The table lists the distance to the site's neighbours and change in volume per atom of 8 magnesium-doped crystals, calculated with PBEsol in the unnamed code.

```
crystal	crystal structure	defect	mean distance to neighbours (Å)	change in volume (%)
PbSe	rock salt	Mg-doped, cell of 32 atoms	2.869	-1.5
Bi3SbSe3	P2_1/m	Mg-doped, cell of 28 atoms	2.824	-1.0
Ti3Al5Co4	Pm	Mg-doped, cell of 24 atoms	2.711	0.7
InAs	wurtzite	Mg-doped, cell of 48 atoms	2.592	-0.6
BeCdSn2As4	I-42m	Mg-doped, cell of 40 atoms	2.548	2.3
ZnSiN2	I-42d	Mg-doped, cell of 40 atoms	2.055	0.4
Cu3N	ReO3 type	Mg-doped, cell of 32 atoms	1.977	0.7
Cu2O	P4_2/nnm	Mg-doped, −1.5% biaxial strain in the (001) plane, cell of 24 atoms	1.915	2.1
```

At 2.3 %, the change in volume per atom of Mg-doped BeCdSn2As4 is the largest in the set, and at -1.5 %, that of Mg-doped PbSe is the smallest. In most pairs, the crystal with the larger distance to the site's neighbours has the smaller change in volume per atom. Compare Mg-doped BeCdSn2As4 with Mg-doped Cu3N: the distance to the site's neighbours is 2.548 Å against 1.977 Å, while the change in volume per atom is 2.3 % against 0.7 %, so Mg-doped BeCdSn2As4 has the larger change in volume per atom despite the larger distance to the site's neighbours.